The table lists surface energy and mean nearest-neighbour distance for 14 films that contain germanium. All values were calculated with PET-OMat-S in UPET.

| crystal | crystal structure | film | surface energy (J/m²) | mean nearest-neighbour distance (Å) |
|---|---|---|---|---|
| GePb(110) | zinc blende | 13.6 Å | 0.47 | 2.80 |
| Ge3C(11-20) | P3m1 | 7.1 Å | 0.33 | 2.09 |
| TaGe2(0001) | P6_222 | 6.7 Å | 1.51 | 2.69 |
| SiGeSnN4(010) | P2_1/m | 7.9 Å | 1.71 | 1.79 |
| NiIrGe2(010) | P2_1/m | 7.2 Å | 1.41 | 2.40 |
| Ru2SiGe(001) | P2_1 | 9.5 Å | 2.02 | 2.41 |
| PdPtGe2(010) | Pmc2_1 | 18.4 Å | 1.34 | 2.50 |
| Mn3Ge(0001) | P6_3/mmc | 8.3 Å | 1.57 | 2.52 |
| GeO2(100) | P4_2/mnm | 4.4 Å | 0.78 | 1.84 |
| TiSiGe(001) | C2/c | 10.9 Å | 1.47 | 2.56 |
| CoNiSi2Ge2(11-20) | R3m | 5.8 Å | 1.18 | 2.36 |
| Si5GeC2(010) | Cm | 7.1 Å | 1.04 | 1.89 |
| HfNiSiGe(100) | Pmn2_1 | 7.8 Å | 1.29 | 2.45 |
| Si6GeC(11-20) | R3m | 3.7 Å | 0.93 | 2.12 |

The mean nearest-neighbour distance and the surface energy show no clear relation in this table.